## Table of defect formation energy and maximum gap near the Fermi level for point defects in crystals that contain scandium

This table holds defect formation energy and maximum gap near the Fermi level for 11 point defects in crystals that contain scandium. The values come from PBEsol calculations run in ABINIT 10.8.3.

\begin{tabular}{lrrrr}
\hline
crystal & crystal structure & defect & defect formation energy (eV) & max. gap near the Fermi level (eV) \\
\hline
Sc2AlN3 & C2/m & Al-on-Sc antisite (site 1 of 2), cell of 24 atoms & 1.5 & 0.624 \\
Sc3InN4 & R-3m & N vacancy (next to 3 In and 3 Sc), cell of 31 atoms & 2.1 & 0.425 \\
Sc5InN6 & P2/m & N vacancy (site 1 of 4), cell of 23 atoms & 2.4 & 0.343 \\
ScInN2 & R-3m & Li interstitial, +1.6\% biaxial strain in the (0001) plane, cell of 29 atoms & 2.8 & 2.068 \\
Y2Sc3AlN6 & Cm & N vacancy (next to 1 Sc and 4 Y), cell of 35 atoms & 3.2 & 0.386 \\
ScAlGa3InN6 & R3 & N vacancy (next to 3 Ga and 1 Sc), cell of 23 atoms & 3.3 & 1.528 \\
ScGaO3 & R32 & Ga-on-Sc antisite, cell of 40 atoms & 4.1 & 3.621 \\
Cs2ScAgCl6 & Fm-3m & Ag-on-Cs antisite, cell of 30 atoms & 4.3 & 2.984 \\
ScAlCdO4 & R3m & Cd vacancy, cell of 27 atoms & 4.8 & 2.401 \\
ScBiTeO2 & Fmm2 & Sc vacancy, −2\% biaxial strain in the (110) plane, cell of 24 atoms & 7.3 & 1.206 \\
ScAl2GaO6 & R3 & Ga vacancy, cell of 39 atoms & 8.9 & 4.366 \\
\hline
\end{tabular}

There is a tendency for the defect formation energy to be higher in crystals whose maximum gap near the Fermi level is larger. An exception appears with the Ga-on-Sc antisite in ScGaO3 (maximum gap near the Fermi level 3.621 eV, defect formation energy 4.1 eV) and the Sc vacancy in ScBiTeO2 (maximum gap near the Fermi level 1.206 eV, defect formation energy 7.3 eV): the crystal with the larger maximum gap near the Fermi level, the Ga-on-Sc antisite in ScGaO3, has the lower defect formation energy. The same happens for the Al-on-Sc antisite in Sc2AlN3 and the N vacancy in Sc5InN6. Although the Al-on-Sc antisite in Sc2AlN3 has the larger maximum gap near the Fermi level of the two (0.624 eV for the Al-on-Sc antisite in Sc2AlN3, 0.343 eV for the N vacancy in Sc5InN6), its defect formation energy is lower, with 1.5 eV against 2.4 eV for the N vacancy in Sc5InN6.

The defects are neutral, and their energies refer to atoms exchanged with the pure elements.